For 8 crystals of three elements I computed the mean nearest-neighbour distance, density and density of states near the Fermi level with PBE in CP2K 2026.2. The table gives the results. Only the mean atomic mass is not a calculated quantity here, since it follows from the formula.

```
crystal   structure  mean nearest-neighbour distance (Å)  density (g/cm³)  mean atomic mass (u)  DOS within 0.2 eV of the Fermi level (states/eV per atom)
HfTi2N3        Immm                               2.1518              8.4                 52.71                                                       0.42
Ti2SnC     P6_3/mmc                               2.3551              6.2                 56.61                                                       0.47
BaHgPb         C2/m                               3.2577              8.7                181.71                                                       0.28
ZrNbN2       P4/mmm                               2.2529              7.7                 53.04                                                       0.45
ZrSiGe         Fdd2                               2.7129              6.0                 63.98                                                       0.34
TaAlRu2     Heusler                               2.6730             11.6                102.52                                                       0.03
CoNi3Sn4         R3                               2.6709              8.7                 88.73                                                       0.67
NiAuSn2       P-6m2                               2.6551              9.9                123.27                                                       0.44
```

The mean nearest-neighbour distance ranges from 2.1518 Å for HfTi2N3 to 3.2577 Å for BaHgPb. Most crystals with a larger mean nearest-neighbour distance also have a higher mean atomic mass. One exception is ZrSiGe: its mean nearest-neighbour distance is larger than that of NiAuSn2 (2.7129 Å against 2.6551 Å), yet its mean atomic mass is lower (63.98 u against 123.27 u).

I expect the PBE densities to be slightly low, since PBE usually overestimates volumes a little.